# Computed cohesive energies of crystals of two elements

For 8 crystals of two elements, the cohesive energies were computed with the unnamed plane-wave code using PBEsol. The values are collected in the table below. Unlike the other columns, the mean atomic mass requires no calculation, since it is fixed by the formula.

```
crystal,structure,mean atomic mass (u),cohesive energy (eV/atom)
Ta2O5,C2/m,63.13,7.86
SeS,Fm-3m,55.52,2.94
TeO2,P2_12_12_1,53.20,4.25
SiS2,Ibam,30.74,4.56
ZnSe,F-43m,72.18,2.97
CoSb,NiAs type,90.35,4.68
SnSb,Fm-3m,120.23,3.36
Ag2S,Cmcm,82.60,3.21
```

At the upper end of the cohesive energy values stands Ta2O5 with 7.86 eV/atom. The lower end is held by SeS, with 2.94 eV/atom. In this set, knowing the mean atomic mass of a crystal says little about its cohesive energy.